**Results for films with (001) faces: band gap and ionisation energy**

The values below were calculated, not measured. They cover band gap and ionisation energy for 10 films with (001) faces and were obtained with WC in GPAW. Relaxation of the structures had been done with PBEsol, ahead of the calculations listed here.

```
crystal        crystal structure                     film  band gap (eV)  ionisation energy (eV)
SiO2(001)               P4_32_12                    9.1 Å            3.3                   7.921
YNbO4(001)                  P2/c                    7.9 Å            3.6                   7.206
KF(001)                rock salt                   16.0 Å            5.4                   6.045
Na3PSeS3(001)                  –  14 Å, Se at the surface            2.1                   5.764
MgS(001)               rock salt                   15.5 Å            2.8                   5.475
ZnO(001)               rock salt                   12.8 Å            0.8                   5.193
PbSe(001)                      –   9 Å, Pb at the surface            0.6                   4.431
Sn2PbSe3(001)                  –   9 Å, Sn at the surface            0.2                   4.327
MnF2(001)                 rutile                    9.9 Å            1.2                   4.178
Sc2AlN3(001)                Immm                   18.3 Å            0.6                   3.321
```

- In most pairs of crystals, the one with the higher ionisation energy also had the larger band gap.
- SiO2(001) and KF(001) did not fit the tendency. SiO2(001) had the higher ionisation energy, 7.921 eV against 6.045 eV, and still the smaller band gap, 3.3 eV against 5.4 eV.
- The highest ionisation energy was found for SiO2(001), at 7.921 eV. The lowest ionisation energy was that of Sc2AlN3(001), at 3.321 eV.
- A mean ionisation energy of 6.773 eV was found for the 3 crystals that contain oxygen, and of 4.792 eV for the others.